## Volume per atom and Young's modulus in crystals of space group R3

The table lists the volume per atom and Young's modulus of 8 crystals of space group R3, calculated with MACE-MPA-0 in MACE.

\begin{tabular}{lrr}
\hline
crystal & volume per atom (Å³) & Young's modulus (GPa) \\
\hline
NaRu2BiO6 & 12.06 & 113 \\
NiSbO3 & 12.17 & 153 \\
Li2TaNbS6 & 19.64 & 49 \\
TiAlBi2O6 & 12.06 & 114 \\
Ta3Co2WMo3 & 15.50 & 179 \\
Ti2AgSbO6 & 14.34 & 34 \\
CsKSnH6O6 & 12.56 & 19 \\
ZnSiBi2O6 & 11.99 & 70 \\
\hline
\end{tabular}

The table reveals no consistent connection between volume per atom and Young's modulus. For NiSbO3 and ZnSiBi2O6, the volume per atom is almost the same (12.17 Å³ versus 11.99 Å³), whereas the Young's modulus differs distinctly (153 GPa versus 70 GPa). A mean volume per atom of 12.04 Å³ is found for the 3 crystals that contain bismuth, against 14.84 Å³ for the rest.